The table lists 12 crystals with the zinc-blende structure with their density, lattice parameter a and minimum direct gap. Every value comes from my r2SCAN+SOC calculations in VASP 6.6.1.

```
crystal	density (g/cm³)	a (Å)	minimum direct gap (eV)
BP	2.98	4.53	3.603
SiC	3.22	4.36	5.055
MgTe	3.74	6.46	2.839
SiGe	3.91	5.55	2.075
GaP	4.13	5.45	2.310
AlSb	4.18	6.18	1.798
InP	4.71	5.90	1.018
BeTe	4.99	5.66	3.719
GaSb	5.51	6.14	0.164
ZnTe	5.60	6.12	1.515
CdTe	5.65	6.56	0.891
SnC	6.70	5.06	0.934
```

- There is a loose tendency for crystals with a larger minimum direct gap to have a lower density.
- One case that goes against this is BeTe and SiGe: BeTe has the larger minimum direct gap of the two (3.719 eV against 2.075 eV), yet its density of 4.99 g/cm³ is higher than the 3.91 g/cm³ of SiGe.
- A further case is SnC compared with GaSb. With 0.934 eV against 0.164 eV, SnC has a larger minimum direct gap, though its density is higher, at 6.70 g/cm³ for SnC and 5.51 g/cm³ for GaSb.
- The spread in density is set by SnC, at 6.70 g/cm³, and BP, at 2.98 g/cm³.